Table of maximum zone-centre phonon frequency without LO shift and density for crystals that contain sulfur

This file holds maximum zone-centre phonon frequency without LO shift and density for 16 crystals that contain sulfur. The values come from PET-OMat-S calculations run in UPET 0.3.1. The column for mean atomic mass is taken from the formula. No calculation was needed for it.

| crystal | structure | mean atomic mass (u) | max. phonon at Γ, no LO shift (cm⁻¹) | density (g/cm³) |
|---|---|---|---|---|
| SnPb2Se2S | I4mm | 120.52 | 169.89 | 7.011 |
| Pb6TeSe2S3 | P2/m | 135.41 | 182.75 | 7.615 |
| ZnPb2S3 | Immm | 95.99 | 231.86 | 6.766 |
| Cd2HgTe2S | P3m1 | 118.78 | 243.34 | 5.982 |
| Ba3Sr3Pb2S2 | P-4m2 | 115.34 | 266.16 | 4.666 |
| NaLuS2 | R-3m | 65.52 | 278.05 | 4.956 |
| Ge4SnTe2S3 | I4mm | 76.06 | 281.15 | 4.919 |
| ZnPbSeS | R3m | 95.90 | 294.92 | 5.975 |
| In2AgS4 | I4/mmm | 66.54 | 323.16 | 4.686 |
| Ga2S3 | R-3c | 47.13 | 342.04 | 4.169 |
| MgAg2HgAs2S6 | P1 | 65.24 | 360.63 | 4.679 |
| NiSeS | P2_1/c | 56.57 | 370.66 | 5.764 |
| AlW4S8 | F-43m | 78.37 | 431.16 | 7.212 |
| ScTaGe2S6 | Fm-3m | 56.35 | 479.01 | 4.089 |
| LiZnPS4 | I-4 | 33.08 | 525.03 | 2.498 |
| MgBe3Se2S2 | R3m | 34.18 | 604.33 | 3.164 |

As a rule of thumb, a higher maximum zone-centre phonon frequency without LO shift comes with a lower mean atomic mass in this table. Some crystals do not follow it. AlW4S8 is an exception. Its maximum zone-centre phonon frequency without LO shift is higher than that of NaLuS2 (431.16 cm⁻¹ against 278.05 cm⁻¹). Yet its mean atomic mass is higher: 78.37 u against 65.52 u. This also happens for NiSeS and Ga2S3. NiSeS has a higher maximum zone-centre phonon frequency without LO shift than Ga2S3 (370.66 cm⁻¹ vs. 342.04 cm⁻¹). Its mean atomic mass is still higher than that of Ga2S3 (56.57 u vs. 47.13 u). Of the crystals listed, 5 contain lead. On average their maximum zone-centre phonon frequency without LO shift is 229.12 cm⁻¹. The other crystals average 385.32 cm⁻¹.